Listed here are 10 point defects in crystals that contain boron together with their outward shift of the neighbours and density of states near the Fermi level, each calculated with r2SCAN in VASP.

| crystal | crystal structure | defect | mean outward shift of neighbours (Å) | DOS within 0.4 eV of the Fermi level (states/eV per atom) |
|---|---|---|---|---|
| CrB | Cmcm | Cr-on-B antisite, cell of 24 atoms | 0.098 | 0.625 |
| Fe2B | I4/mcm | Fe vacancy, cell of 23 atoms | −0.028 | 0.453 |
| MoB2 | R-3m | B vacancy (site 1 of 2), cell of 23 atoms | 0.099 | 0.334 |
| YSc3B8 | P6/mmm | B vacancy (site 2 of 2), cell of 23 atoms | 0.245 | 0.309 |
| ZrNb3B8 | P6/mmm | Zr-on-Nb antisite, cell of 24 atoms | 0.017 | 0.269 |
| OsB2 | Pmmn | Os vacancy, cell of 23 atoms | −0.079 | 0.220 |
| AlBSb2 | R3m | Sb vacancy (next to 3 Al and 1 B), cell of 27 atoms | −0.381 | 0.186 |
| SrHfB2C2 | P-3m1 | Hf vacancy, cell of 23 atoms | −0.050 | 0.181 |
| ThB6 | Pm-3m | B vacancy, cell of 27 atoms | −0.056 | 0.170 |
| GaB2As3 | P3m1 | B-on-As antisite (site 5 of 6), cell of 36 atoms | −0.319 | 0.122 |

Of the crystals in the table, the B vacancy in YSc3B8 has the largest outward shift of the neighbours (0.245 Å) and the Sb vacancy in AlBSb2 the smallest (−0.381 Å). A higher density of states near the Fermi level generally goes together with a larger outward shift of the neighbours in this table. The Cr-on-B antisite in CrB and the B vacancy in YSc3B8 run against this tendency. The Cr-on-B antisite in CrB has the higher density of states near the Fermi level of the two (0.625 states/eV per atom against 0.309 states/eV per atom), yet its outward shift of the neighbours is smaller (0.098 Å against 0.245 Å). Another exception concerns the Os vacancy in OsB2 and the Hf vacancy in SrHfB2C2. Of the two, the Os vacancy in OsB2 has the higher density of states near the Fermi level, 0.220 states/eV per atom as opposed to 0.181 states/eV per atom. Its outward shift of the neighbours, however, is smaller than that of the Hf vacancy in SrHfB2C2, at −0.079 Å against −0.050 Å.